Entries: 6 crystals of space group F-43m. For each, formation energy, bulk modulus and Debye temperature as calculated with SevenNet-l3i5 (SevenNet).

| crystal | formation energy (eV/atom) | bulk modulus (GPa) | elastic Debye temperature (K) |
|---|---|---|---|
| BaSrTiNbO6 | -2.94 | 158.09 | 522.95 |
| MgAl4CdO8 | -2.69 | 183.23 | 641.10 |
| MgGa4CdO8 | -1.87 | 159.94 | 475.67 |
| MgIn4CdO8 | -1.66 | 134.44 | 392.83 |
| MgZnAl4Se8 | -0.88 | 67.31 | 292.27 |
| ZrNi4Pd | -0.41 | 185.71 | 388.41 |

- ZrNi4Pd has the highest formation energy in the table, -0.41 eV/atom. BaSrTiNbO6 has the lowest, -2.94 eV/atom.
- Where the formation energy is higher, the Debye temperature is mostly lower.
- MgAl4CdO8 and BaSrTiNbO6 go against the trend. Formation energy: -2.69 eV/atom and -2.94 eV/atom. Debye temperature: 641.10 K and 522.95 K, so the Debye temperature of MgAl4CdO8 is higher.